Calculations with PBEsol in SIESTA 5.4.2 give the electron affinity, minimum direct gap and ionisation energy of 15 films with (110) faces, collected in the table. The crystal structures were relaxed beforehand with r2SCAN.

```
crystal         crystal structure              film  electron affinity (eV)  minimum direct gap (eV)  ionisation energy (eV)
BaO2(110)                  I4/mmm            16.0 Å                   0.630                     2.14                   2.775
LaSO(110)                    Cmce             8.0 Å                   1.596                     2.06                   3.574
SnC(110)              zinc blende   7.1 Å, H-capped                   2.395                     2.22                   4.543
Si(110)                      Ia-3   7.0 Å, H-capped                   3.568                     1.13                   4.695
MgZn4O5(110)               I4/mmm             6.4 Å                   3.408                     1.86                   4.731
SiC(110)              zinc blende  15.4 Å, H-capped                   3.486                     1.58                   5.044
AlGa2As3(110)              Cmc2_1            11.8 Å                   3.700                     1.51                   5.056
HgCdTe2(110)               Pmc2_1             4.0 Å                   3.603                     1.57                   5.178
Cs2PtH3F3(110)               Fmm2             9.3 Å                   2.861                     2.37                   5.213
AlAs(110)             zinc blende             6.0 Å                   4.991                     0.50                   5.289
InAgSe2(110)                I-42d            13.1 Å                   4.628                     0.89                   5.515
AlN(110)              zinc blende            15.5 Å                   2.912                     2.80                   5.647
Cd3TeSe2(110)              Cmc2_1             8.7 Å                   4.083                     1.65                   5.731
K2NaAlF6(110)               Fm-3m             8.6 Å                   1.704                     5.66                   7.360
ZrSiO4(110)              I4_1/amd             7.0 Å                   3.698                     4.15                   7.688
```

The minimum direct gap spans from 0.50 eV for AlAs(110) to 5.66 eV for K2NaAlF6(110). In most cases, the electron affinity is smaller where the minimum direct gap is larger. ZrSiO4(110) departs from this trend: its minimum direct gap of 4.15 eV exceeds the 2.06 eV of LaSO(110), yet its electron affinity of 3.698 eV is larger than the 1.596 eV of LaSO(110).